Selected crystals of the WC type: calculated mean nearest-neighbour distance, maximum zone-centre phonon frequency without LO shift, lattice parameter c and Fermi velocity

Listed below are 6 crystals of the WC type with their mean nearest-neighbour distance, maximum zone-centre phonon frequency without LO shift, lattice parameter c and Fermi velocity. All values were computed with optB88-vdW using CP2K 2026.2.

```
crystal  mean nearest-neighbour distance (Å)  max. phonon at Γ, no LO shift (cm⁻¹)  c (Å)  mean Fermi velocity (×10⁵ m/s)
VN                                      2.07                                 579.0   2.65                           2.470
MoN                                     2.20                                 472.6   2.87                           5.983
NbC                                     2.29                                 474.8   2.89                           3.604
TiS                                     2.49                                 366.6   3.23                           2.104
NbAs                                    2.65                                 251.3   3.50                           2.905
AlCu                                    2.60                                 283.8   4.06                           8.815
```

Extremes of maximum zone-centre phonon frequency without LO shift: maximum 579.0 cm⁻¹ (VN), minimum 251.3 cm⁻¹ (NbAs). A higher maximum zone-centre phonon frequency without LO shift mostly goes with a smaller mean nearest-neighbour distance in these crystals. A deviation: NbC has maximum zone-centre phonon frequency without LO shift 474.8 cm⁻¹ and mean nearest-neighbour distance 2.29 Å, while MoN has maximum zone-centre phonon frequency without LO shift 472.6 cm⁻¹ and mean nearest-neighbour distance 2.20 Å. Although the maximum zone-centre phonon frequency without LO shift of NbC is higher, its mean nearest-neighbour distance is larger.